Data brief: formation energy and volume per atom of crystals of four elements

Using GAM in VASP 6.6.1, the formation energy and volume per atom were calculated for 12 crystals of four elements, and the results are tabulated below. Mean atomic masses are given for reference and follow from the formulae.

\begin{tabular}{lrrr}
\hline
crystal & formation energy (eV/atom) & mean atomic mass (u) & volume per atom (Å³) \\
\hline
SrCa2PN (P4/mmm) & -0.43 & 43 & 23.386 \\
Sc2Ga4FeGe2 (I4/mmm) & -0.33 & 63 & 17.401 \\
Nb2VCN2 (I4/mmm) & -0.23 & 46 & 10.652 \\
BaSnPbO4 (Cmc2\_1) & -1.63 & 75 & 17.160 \\
Nb2MoCN2 (I4/mmm) & -0.02 & 54 & 11.001 \\
AlGa3P2N2 (I4/mmm) & 0.58 & 41 & 13.371 \\
KBaHf2O6 (Fm-3m) & -2.59 & 63 & 14.757 \\
Al3GaP2N2 (I4/mmm) & 0.53 & 30 & 12.564 \\
SrCa2SbN (P4/mmm) & -0.56 & 61 & 25.856 \\
Sr2Au2AsP (P-6m2) & -0.55 & 113 & 25.380 \\
AlGaPN (I-4m2) & 0.56 & 35 & 13.023 \\
Mn2FeP6C6 (P-31m) & 0.69 & 28 & 16.328 \\
\hline
\end{tabular}

Values of formation energy range from −2.59 eV/atom for KBaHf2O6 to 0.69 eV/atom for Mn2FeP6C6. As a tendency, a higher mean atomic mass goes with a lower formation energy. Compare Sr2Au2AsP with KBaHf2O6: the mean atomic mass is 113 u against 63 u, so higher for Sr2Au2AsP, while the formation energy of Sr2Au2AsP is higher, −0.55 eV/atom against −2.59 eV/atom.